Using Quantum ESPRESSO and PBE, the electron affinity, minimum direct gap, surface energy and ionisation energy were calculated for 10 films that contain phosphorus, as listed in the table below.

| crystal | crystal structure | film | electron affinity (eV) | minimum direct gap (eV) | surface energy (J/m²) | ionisation energy (eV) |
|---|---|---|---|---|---|---|
| Ga2InP3(110) | Cmc2_1 | 7.8 Å | 3.7 | 1.813 | 0.57 | 5.434 |
| Na3PSe4(100) | P-42_1c | 11.0 Å | 3.9 | 1.494 | 0.22 | 5.412 |
| Al2PN(11-20) | R3m | 6.9 Å | 3.9 | 1.375 | 0.47 | 5.289 |
| InP(11-20) | wurtzite | 8.4 Å | 4.0 | 1.429 | 0.51 | 5.398 |
| GaInAsP(010) | Pmc2_1 | 14.3 Å | 4.1 | 0.721 | 0.47 | 4.821 |
| In3Sb2P(11-20) | P3m1 | 6.8 Å | 4.3 | 0.703 | 0.38 | 4.815 |
| GaAlP2(100) | P-4m2 | 17.5 Å | 4.4 | 1.593 | 0.83 | 5.490 |
| In5As2P2N(11-20) | R3m | 6.2 Å | 4.4 | 0.706 | 0.47 | 4.946 |
| AlGa2P3(100) | Cmc2_1 | 5.8 Å | 4.5 | 1.541 | 0.70 | 5.698 |
| Ga4SbAs2P(010) | Cm | 6.2 Å | 4.7 | 0.581 | 0.56 | 4.988 |

In general, where the surface energy is higher, the ionisation energy is higher too, with some exceptions. GaInAsP(010) does not fit this tendency. Its surface energy is higher than that of Na3PSe4(100) (0.47 J/m² against 0.22 J/m²), yet its ionisation energy is lower (4.821 eV against 5.412 eV). On average, the surface energy comes to 0.63 J/m² for the 5 crystals that contain gallium and to 0.41 J/m² for the remaining ones.